### Table of change in volume per atom and distance to the site's neighbours for rhenium-doped crystals

MACE-MPA-0 calculations in MACE give the change in volume per atom and distance to the site's neighbours of the 7 rhenium-doped crystals listed here.

| crystal | crystal structure | defect | change in volume (%) | mean distance to neighbours (Å) |
|---|---|---|---|---|
| GaN | wurtzite | Re-doped, cell of 36 atoms | 1.2 | 2.031 |
| LiNbO3 | R3c | Re-doped, cell of 70 atoms | -0.4 | 2.079 |
| SiC | zinc blende | Re-doped, cell of 54 atoms | 0.9 | 1.978 |
| W2MoSi6 | C222 | Re-doped, cell of 36 atoms | -0.2 | 2.624 |
| NbWSi4 | C2/m | Re-doped, cell of 36 atoms | -1.2 | 2.635 |
| WSBr | F-43m | Re-doped, cell of 24 atoms | -0.2 | 2.370 |
| InN | wurtzite | Re-doped, cell of 48 atoms | 0.8 | 1.911 |

The distance to the site's neighbours mostly falls as the change in volume per atom rises: a larger change in volume per atom tends to mean a smaller distance to the site's neighbours. Re-doped GaN and Re-doped InN run against this: Re-doped GaN has the larger change in volume per atom (1.2 % against 0.8 %), yet its distance to the site's neighbours is larger (2.031 Å against 1.911 Å). The mean change in volume per atom is -0.5 % among the 3 crystals that contain tungsten and 0.6 % among the rest. Re-doped GaN has the largest change in volume per atom, 1.2 %, and Re-doped NbWSi4 the smallest, -1.2 %.